Calculations with PBE+SOC, performed in GPAW, provide the minimum direct gaps of the 19 crystals that contain phosphorus shown below. The crystal structures were relaxed beforehand with PBEsol. The chemical formula fixes the mean atomic mass, so this quantity requires no calculation.

```
crystal,structure,minimum direct gap (eV),mean atomic mass (u)
CdSnP2,I-42d,0.4,73.27
Ga4InSb2P3,Cm,0.3,73.02
GaInAsP,P-4m2,0.4,72.61
GaInAsP,Pmm2,0.3,72.61
GaInAsP,P3m1,0.3,72.61
BaPCl,Cc,0.7,67.92
Ga3SbP2,I-4m2,0.4,65.48
GaIn2P3,Imm2,0.9,65.38
Ga3As2P,P6_3mc,0.7,65.00
AlInAsP,Pmm2,1.1,61.92
Ga2AsP,R3m,1.0,61.34
AlIn2P3,I-4m2,1.3,58.26
Ga3AsP2,Imm2,1.4,57.67
B3Sb2P,P3m1,0.9,51.15
AlInP2,R3m,1.6,50.94
GaP,zinc blende,1.9,50.35
AlGa2P3,P3m1,2.0,43.23
AlGa2P3,Cm,1.8,43.23
Al2AsP,R3m,2.1,39.96
```

The minimum direct gap of B3Sb2P is 0.9 eV, that of GaP is 1.9 eV, even though their mean atomic mass is nearly identical (51.15 u and 50.35 u). A higher mean atomic mass tends to go with a smaller minimum direct gap, although the relation is not strict. Compared with GaInAsP (Pmm2), CdSnP2 has a higher mean atomic mass (73.27 u versus 72.61 u) but a larger minimum direct gap (0.4 eV versus 0.3 eV), contrary to the general pattern. Separating the 6 crystals that contain aluminium from the rest gives mean minimum direct gap values of 1.7 eV and 0.7 eV respectively.

Calculations of this kind do not show whether all of these crystals can be made, and some of them exist only on paper.